This entry lists 8 crystals of space group P4/mmm together with their elastic constant C12, elastic constant C33 and transverse speed of sound, which I obtained from PET-OMAD-S calculations in UPET.

```json
[
  {"crystal": "MgZnAu6", "C12 (GPa)": 125.4, "C33 (GPa)": 168.26, "transverse speed of sound (km/s)": 1.3},
  {"crystal": "ZrAlC2", "C12 (GPa)": 117.0, "C33 (GPa)": 341.73, "transverse speed of sound (km/s)": 4.5},
  {"crystal": "HfAlC2", "C12 (GPa)": 140.6, "C33 (GPa)": 384.79, "transverse speed of sound (km/s)": 3.6},
  {"crystal": "ZnNi", "C12 (GPa)": 95.5, "C33 (GPa)": 199.38, "transverse speed of sound (km/s)": 2.9},
  {"crystal": "Cs2InTlCl6", "C12 (GPa)": 11.9, "C33 (GPa)": 45.75, "transverse speed of sound (km/s)": 1.5},
  {"crystal": "NbWSi4", "C12 (GPa)": 126.1, "C33 (GPa)": 401.04, "transverse speed of sound (km/s)": 4.2},
  {"crystal": "Re3MoO12", "C12 (GPa)": 47.8, "C33 (GPa)": 626.80, "transverse speed of sound (km/s)": 4.4},
  {"crystal": "TiAlC2", "C12 (GPa)": 208.3, "C33 (GPa)": 410.39, "transverse speed of sound (km/s)": 4.5}
]
```

I see the elastic constant C33 and the transverse speed of sound rising together in most cases: a crystal with a higher elastic constant C33 usually has a higher transverse speed of sound. An exception I find is NbWSi4, whose elastic constant C33 (401.04 GPa) is higher than that of ZrAlC2 (341.73 GPa) while its transverse speed of sound (4.2 km/s) is lower than that of ZrAlC2 (4.5 km/s).